Calculated substitution energy and distance to the site's neighbours of point defects in crystals that contain sulfur

This section records the substitution energy and distance to the site's neighbours calculated for 11 point defects in crystals that contain sulfur. All values came from MACE-MPA-0+D3(BJ) calculations carried out in MACE.

```
crystal	crystal structure	defect	substitution energy (eV)	mean distance to neighbours (Å)
Bi2Sb2Te3S3	R3m	Ge-doped, cell of 30 atoms	0.44	2.8437
Zr2HfSeS5	P3m1	As-doped, cell of 36 atoms	1.93	2.7313
ZrTiSe2S2	P3m1	Br-doped, cell of 24 atoms	-0.27	2.6968
Sb2S3	C2/m	As-doped, cell of 30 atoms	1.03	2.6954
ZnCdSeS	P3m1	Cl-doped, cell of 32 atoms	-0.03	2.6526
ZrHf3Se3S5	Pm	Cl-doped, cell of 24 atoms	-0.42	2.6427
PtSnSe2S2	P3m1	V-doped, cell of 24 atoms	-0.57	2.4701
Mo4Se5S3	P3m1	V-doped, cell of 36 atoms	0.16	2.4239
Al4TeSe2S	P3m1	Si-doped, +0.75% biaxial strain in the (0001) plane, cell of 32 atoms	0.96	2.4166
Ga2In2Se3S	P3m1	P-doped, cell of 32 atoms	1.19	2.3821
PtS2	CdI2 type	P-doped, −0.8% biaxial strain in the (0001) plane, cell of 27 atoms	0.30	2.3746
```

No clear relation between the substitution energy and the distance to the site's neighbours was apparent in this table. No crystal in the table exceeded As-doped Zr2HfSeS5 in substitution energy (1.93 eV), and none fell below V-doped PtSnSe2S2 (-0.57 eV). All defects were treated as neutral, and their energies referred to atoms exchanged with the pure elements.